This table gives degree of spin polarisation near the Fermi level and maximum atomic spin moment for 19 crystals of space group P2/m. The values are not measured. They were calculated with WC, using FLEUR MaX-R8.1. The crystal structures were relaxed beforehand with a different method, PBE.

| crystal | degree of spin polarisation (%) | max. spin moment of an atom (μB) |
|---|---|---|
| Co3Ni4Cu | 73.02 | 1.73 |
| ZnFe6Si | 1.16 | 2.49 |
| Fe2Co2NiPd3 | 68.89 | 2.96 |
| LiNi2AgO4 | 27.28 | 1.23 |
| ZnFe6Sn | 30.95 | 2.62 |
| Ni5Pt | 73.58 | 0.74 |
| Fe2CoNi | 65.04 | 2.63 |
| ZnGaFe6 | 9.30 | 2.43 |
| Fe2NiPt3 | 53.73 | 3.02 |
| CoNiCu2 | 64.25 | 1.68 |
| HfTiCr2N4 | 68.57 | 2.18 |
| HfCr2AlN4 | 78.87 | 2.33 |
| CoCu2Pt | 56.44 | 1.71 |
| Co3Ni4Ag | 75.09 | 1.79 |
| FeCoNi | 60.25 | 2.65 |
| Mn2CoNi | 8.45 | 1.98 |
| ZnFe6Ge | 7.13 | 2.49 |
| MnFe7 | 45.01 | 2.29 |
| ZrHfCr2N4 | 81.81 | 2.05 |

The maximum atomic spin moment is largest for Fe2NiPt3, at 3.02 μB, and smallest for Ni5Pt, at 0.74 μB. The maximum atomic spin moment does not follow the degree of spin polarisation near the Fermi level in any clear way for these crystals. Although Fe2CoNi and CoNiCu2 are almost equal in degree of spin polarisation near the Fermi level (65.04 %, 64.25 %), they differ clearly in maximum atomic spin moment (2.63 μB, 1.68 μB). The 9 crystals that contain iron have a mean maximum atomic spin moment of 2.62 μB. The mean for the other crystals is 1.74 μB.